Computed density, lattice parameter a and band gap for crystals of space group P-3m1 that contain antimony

The table lists the calculated density, lattice parameter a and band gap of 8 crystals of space group P-3m1 that contain antimony. All values were obtained with LDA in Quantum ESPRESSO. No conclusion about the synthesis of all of these crystals can be drawn from calculations of this type, and some of them have been described only on paper.

| crystal | density (g/cm³) | a (Å) | band gap (eV) |
|---|---|---|---|
| Mg3Sb2 | 4.2 | 4.4997 | 0.18 |
| CaMg2Sb2 | 4.1 | 4.5798 | 0.64 |
| SrMg2Sb2 | 4.4 | 4.6410 | 0.83 |
| BaMg2Sb2 | 4.7 | 4.7056 | 0.78 |
| BaCd2Sb2 | 6.6 | 4.7129 | 0.00 |
| Na3TaSb2O9 | 6.0 | 5.4989 | 1.94 |
| TaAg3Sb2O9 | 8.4 | 5.5098 | 1.27 |
| K3TaSb2O9 | 6.2 | 5.5628 | 1.47 |

The densities and lattice parameters a in the table are broadly correlated: crystals with a higher density mostly show a larger lattice parameter a. One deviation from the trend is found when Mg3Sb2 is compared with CaMg2Sb2: with a higher density (4.2 g/cm³ against 4.1 g/cm³), Mg3Sb2 nevertheless has a lattice parameter a that is smaller (4.4997 Å against 4.5798 Å). With 5.5628 Å, K3TaSb2O9 has the largest lattice parameter a of all crystals in the table, whereas the lattice parameter a of Mg3Sb2 is smallest, at 4.4997 Å.